Calculated values of maximum gap near the Fermi level and maximum atomic spin moment for point defects in crystals that contain sodium

This table collects calculated values of maximum gap near the Fermi level and maximum atomic spin moment for 6 point defects in crystals that contain sodium. The calculations used PBEsol as implemented in FLEUR.

```
crystal  crystal structure                                                                defect  max. gap near the Fermi level (eV)  max. spin moment of an atom (μB)
NaScO2                R-3m  Pb-doped, +4.5% biaxial strain in the (0001) plane, cell of 28 atoms                               3.080                               0.1
NaI              rock salt                                                                25% Te                               2.905                               0.5
NaF              rock salt                                            Zn-doped, cell of 32 atoms                               4.352                               0.3
NaRhO2                R-3m                        25% Mg, −3% biaxial strain in the (0001) plane                               0.253                               0.7
Na2HCl                R-3m  Te-doped, −0.8% biaxial strain in the (0001) plane, cell of 28 atoms                               2.968                               0.5
KNa4Cl5               Immm                                      H interstitial, cell of 31 atoms                               1.865                               0.4
```

At 0.7 μB, the maximum atomic spin moment of NaRhO2 with 25% Mg is the largest in the table. At the other end stands Pb-doped NaScO2, with 0.1 μB. Where the maximum gap near the Fermi level is larger, the maximum atomic spin moment is usually smaller. Compare Te-doped Na2HCl with the H interstitial in KNa4Cl5. The maximum gap near the Fermi level is 2.968 eV for Te-doped Na2HCl and 1.865 eV for the H interstitial in KNa4Cl5. The maximum atomic spin moment, however, is 0.5 μB for Te-doped Na2HCl and 0.4 μB for the H interstitial in KNa4Cl5, so it is larger for Te-doped Na2HCl.